Volume per atom and formation energy of crystals that contain aluminium

The volume per atom and formation energy shown for the following 14 crystals that contain aluminium were obtained by calculation, with MACE-MPA-0 as the method and MACE as the code.

```
crystal             volume per atom (Å³)  formation energy (eV/atom)
AlCoRu (Cmcm)                     12.960                     -0.2121
ScAl2InO6 (P-3m1)                 10.938                     -2.9146
ScTi2AlO6 (P4/mmm)                11.010                     -2.2542
AlPd3 (Cu3Au type)                15.046                     -0.6085
Al3InO6 (R32)                      9.754                     -2.7500
GaAl3N4 (Pm-3m)                    8.735                     -0.9242
YAl4In3O12 (R3)                   11.056                     -2.5771
MnAlNi6 (P4/mmm)                  11.359                     -0.2673
AlNiCuRh (Pmm2)                   12.666                     -0.2735
AlIn4SbP4 (Cm)                    26.884                     -0.2474
ThAl2C (R-3m)                     18.947                      0.0857
Al8Cu2PtRu (C222)                 15.438                     -0.4324
Al2CuRh (P4mm)                    13.960                     -0.5015
AlCo2Ni (P-6m2)                   11.607                     -0.0697
```

At 0.0857 eV/atom, the formation energy of ThAl2C is the highest in the set. At the other end is ScAl2InO6, with -2.9146 eV/atom. On the whole, the formation energy and the volume per atom rise together: a higher formation energy mostly goes with a larger volume per atom. The trend does not hold for AlCo2Ni and Al8Cu2PtRu. Although AlCo2Ni has a higher formation energy (-0.0697 eV/atom versus -0.4324 eV/atom), its volume per atom is smaller, at 11.607 Å³ compared with 15.438 Å³.